The table lists the formation energy, elastic constant C44 and mean nearest-neighbour distance of 17 crystals that contain indium, calculated with PET-OMAD-S in UPET 0.3.1.

```
crystal             formation energy (eV/atom)  C44 (GPa)  mean nearest-neighbour distance (Å)
CsIn4Se3 (P4/mmm)                      -0.3229        0.6                                3.051
LiIn2Ge (F-43m)                        -0.0278        2.8                                3.029
In4SbAs3 (I-42m)                       -0.1582       33.2                                2.661
Ga4In3Sb2As5 (R3m)                     -0.1693       23.5                                2.548
Ti3InGe (Pm-3m)                         0.1138        6.9                                2.528
InMo6As (Pm-3)                          0.0264       96.4                                2.525
GaInAs2 (P3m1)                         -0.2245       25.4                                2.505
In5As2P2N (R3m)                        -0.0387       23.9                                2.450
Ga3InAsP3 (P3m1)                       -0.3030       31.6                                2.395
YIn2N3 (P-3m1)                         -0.5291       78.5                                2.357
GaIn2BAs4 (I-4)                        -0.0996       46.8                                2.283
Ti3InC (Pm-3m)                         -0.6300       66.4                                2.273
ScGaInN3 (P-3m1)                       -0.6718       93.6                                2.208
ScAl2In3N6 (P3m1)                      -0.7038       51.0                                2.008
Ga3In2N5 (R3m)                         -0.2986       58.3                                1.994
MgIn2GeN4 (I-4)                        -0.3350       91.1                                1.975
ScAl2InN4 (I-4)                        -1.1401       95.5                                1.959
```

Values of the elastic constant C44 range from 0.6 GPa for CsIn4Se3 to 96.4 GPa for InMo6As. The mean nearest-neighbour distance and the elastic constant C44 tend to move in opposite directions, a larger mean nearest-neighbour distance usually being accompanied by a lower elastic constant C44.

The tendency does not hold for InMo6As compared with ScAl2In3N6. With mean nearest-neighbour distance values of 2.525 Å and 2.008 Å, their elastic constants C44 are 96.4 GPa and 51.0 GPa, so the elastic constant C44 of InMo6As is higher. Averaged over the 3 crystals that contain scandium, the elastic constant C44 is 80.0 GPa. For the remaining crystals the average is 41.8 GPa. Ti3InGe and InMo6As have nearly the same mean nearest-neighbour distance (2.528 Å and 2.525 Å) but clearly different values of the elastic constant C44 (6.9 GPa and 96.4 GPa).